Calculations with r2SCAN+rVV10 in the unnamed plane-wave code gave the maximum atomic spin moment and gap between filled and empty levels shown here for 11 point defects in crystals that contain oxygen. The crystal structures were relaxed beforehand with r2SCAN.

| crystal | crystal structure | defect | max. spin moment of an atom (μB) | gap between filled and empty levels (eV) |
|---|---|---|---|---|
| MnAlO3 | P-1 | Sn-doped, cell of 30 atoms | 3.93 | 0.233 |
| Li2MnO3 | C2/m | F-doped, cell of 36 atoms | 3.16 | 0.800 |
| LiCr3O8 | Pnnm | O vacancy (site 1 of 3), cell of 47 atoms | 2.29 | 0.389 |
| BiVO4 | I4_1/a | far pair of Cl dopants, cell of 24 atoms | 0.70 | 0.934 |
| CuPbAsO4 | P-1 | Cu-on-Pb antisite, cell of 28 atoms | 0.50 | 0.044 |
| MgZnO2 | P3m1 | Zn vacancy (site 3 of 3), cell of 47 atoms | 0.28 | 0.000 |
| Si2GeO6 | C2 | Cu interstitial, cell of 37 atoms | 0.26 | 0.873 |
| LaYNb2O8 | C2 | 25% Zr | 0.24 | 0.000 |
| Al5HO8 | P6_3mc | Zn-doped, cell of 28 atoms | 0.23 | 0.000 |
| Na7Al3O8 | P-1 | Na vacancy (site 7 of 7), cell of 35 atoms | 0.17 | 0.000 |
| Sc3GaO6 | R-3 | Cd-doped, cell of 40 atoms | 0.11 | 0.000 |

Crystals with a larger gap between filled and empty levels tend to have a larger maximum atomic spin moment. Against the trend, BiVO4 (far pair of Cl dopants), although its gap between filled and empty levels (0.934 eV) is larger than that of Sn-doped MnAlO3 (0.233 eV), has a maximum atomic spin moment of 0.70 μB, which is smaller than the 3.93 μB of Sn-doped MnAlO3.